**The density, formation energy and mean nearest-neighbour distance of crystals of space group P6_3/mmc**

This table brings together 8 crystals of space group P6_3/mmc and reports their density, formation energy and mean nearest-neighbour distance, which we compute with PET-OMAD-S in UPET. The formula alone determines the mean atomic mass, so this column is not a calculated result.

```
crystal   mean atomic mass (u)  density (g/cm³)  formation energy (eV/atom)  mean nearest-neighbour distance (Å)
Ti2AlC                   33.68             4.11                     −0.7601                                2.285
MoP                      63.46             7.48                     −0.7158                                2.437
V2AsC                    47.20             6.80                     −0.6283                                2.168
Li2AgP                   38.18             4.21                     −0.5082                                2.487
Li2CuSb                  49.80             4.68                     −0.4128                                2.633
PbSbS2                   98.27             6.23                     −0.1109                                2.737
InAu2                   169.59            15.09                     −0.0986                                2.783
GaRu3Ge2                 86.37             8.77                     −0.0111                                2.550
```

As a rule, the crystals with the larger mean nearest-neighbour distance also show the higher formation energy. PbSbS2 and GaRu3Ge2 run against this trend: PbSbS2 has the larger mean nearest-neighbour distance (2.737 Å against 2.550 Å), yet its formation energy is lower, −0.1109 eV/atom against −0.0111 eV/atom. At the top of the range in mean nearest-neighbour distance stands InAu2 with 2.783 Å. At the bottom stands V2AsC with 2.168 Å.